Below are 11 crystals of three elements with their effective electron mass and band gap, each calculated in VASP 6.6.1 using optB86b-vdW. These calculations use structures relaxed earlier with rev-vdW-DF2.

```
crystal  structure  electron mass (mₑ)  band gap (eV)
AlBN2         Pmm2                 0.5          2.675
InB7N8        Cmm2                 0.8          2.452
AlB2N3          Cm                 1.0          2.115
B6PN5          R32                 0.8          1.918
B6AsN5         R32                 0.8          1.653
B6SbN5         R32                 0.8          0.971
WMoTe4       P-6m2                 0.5          0.750
MoTeSe        C2/m                 0.6          0.705
MgSnS2        P4mm                 0.4          0.691
AlBP2         Pmm2                 0.4          0.512
AlBAs2        Pmm2                 0.4          0.387
```

- Across the table, effective electron masses and band gaps mostly rise together.
- Compare B6AsN5 with AlBN2: the effective electron mass of B6AsN5 is larger at 0.8 mₑ (against 0.5 mₑ), but its band gap of 1.653 eV is smaller than the 2.675 eV of AlBN2.
- Replacing one element by the next one down its group lowers the band gap each time: AlBN2 2.675 eV, AlBP2 0.512 eV, AlBAs2 0.387 eV.